Calculated values of the maximum atomic spin moment and gap between filled and empty levels are given below for 7 point defects in crystals that contain oxygen. They were obtained with PBE, using CP2K.

| crystal | crystal structure | defect | max. spin moment of an atom (μB) | gap between filled and empty levels (eV) |
|---|---|---|---|---|
| Na3CoO3 | I-43m | Sn-doped, cell of 28 atoms | 2.68 | 0.18 |
| NbVO5 | Cc | 10% N | 0.77 | 0.23 |
| SnSiO4 | Cmmm | P-doped, cell of 24 atoms | 0.77 | 0.62 |
| Li8S3O | Pm-3m | As-doped, cell of 48 atoms | 0.71 | 0.00 |
| Hf2TiVO8 | Pm | In-doped, cell of 24 atoms | 0.55 | 0.17 |
| ZnRh2O4 | spinel | Rh vacancy, cell of 55 atoms | 0.11 | 0.02 |
| Na2PtO2 | Immm | Na vacancy, −1.2% biaxial strain in the (001) plane, cell of 34 atoms | 0.09 | 0.00 |

The largest maximum atomic spin moment in the table is found for Sn-doped Na3CoO3 (2.68 μB), and the smallest maximum atomic spin moment for the Na vacancy in Na2PtO2 (0.09 μB). A tendency is seen for the maximum atomic spin moment to increase with the gap between filled and empty levels: crystals with a larger gap between filled and empty levels mostly show a larger maximum atomic spin moment. An exception is provided by P-doped SnSiO4 and Sn-doped Na3CoO3. The gap between filled and empty levels is larger for P-doped SnSiO4, at 0.62 eV compared with 0.18 eV, yet the maximum atomic spin moment of P-doped SnSiO4 is smaller, at 0.77 μB compared with 2.68 μB.